## Calculated distance to the site's neighbours, gap between filled and empty levels and change in volume per atom of selenium-doped crystals that contain oxygen

Below are 12 selenium-doped crystals that contain oxygen with their distance to the site's neighbours, gap between filled and empty levels and change in volume per atom. The values come from r2SCAN calculations run in VASP.

| crystal | crystal structure | defect | mean distance to neighbours (Å) | gap between filled and empty levels (eV) | change in volume (%) |
|---|---|---|---|---|---|
| CaV2O6 | C2/m | Se-doped, cell of 54 atoms | 2.186 | 1.89 | 3.75 |
| ZnGaNO | Pca2_1 | Se-doped, cell of 32 atoms | 2.375 | 0.00 | 5.64 |
| ZnO | rock salt | Se-doped, cell of 54 atoms | 2.365 | 1.12 | 3.38 |
| MgO2 | Pa-3 | Se-doped, cell of 48 atoms | 1.813 | 3.46 | 3.89 |
| SiO2 | P6_322 | Se-doped, cell of 36 atoms | 1.899 | 3.74 | 0.15 |
| SrBi2O6 | P-31m | Se-doped, cell of 27 atoms | 2.637 | 0.72 | 4.44 |
| Mg2GeO4 | spinel | Se-doped, cell of 56 atoms | 2.176 | 2.32 | 3.57 |
| LaCuSO | P4/nmm | Se-doped, cell of 32 atoms | 2.537 | 1.95 | 1.01 |
| LiNbO3 | R3c | Se-doped, cell of 40 atoms | 2.441 | 0.00 | 2.53 |
| PbTiO3 | P4mm | Se-doped, cell of 30 atoms | 2.519 | 0.91 | 0.05 |
| ZrSO | P4/nmm | Se-doped, cell of 24 atoms | 2.947 | 1.15 | 1.13 |
| LiNbO2 | P6_3/mmc | Se-doped, cell of 32 atoms | 2.389 | 1.67 | 6.32 |

Knowing the gap between filled and empty levels of a crystal here says little about its change in volume per atom. At one end of the change in volume per atom column stands Se-doped LiNbO2 with 6.32 %. At the other end stands Se-doped PbTiO3 with 0.05 %.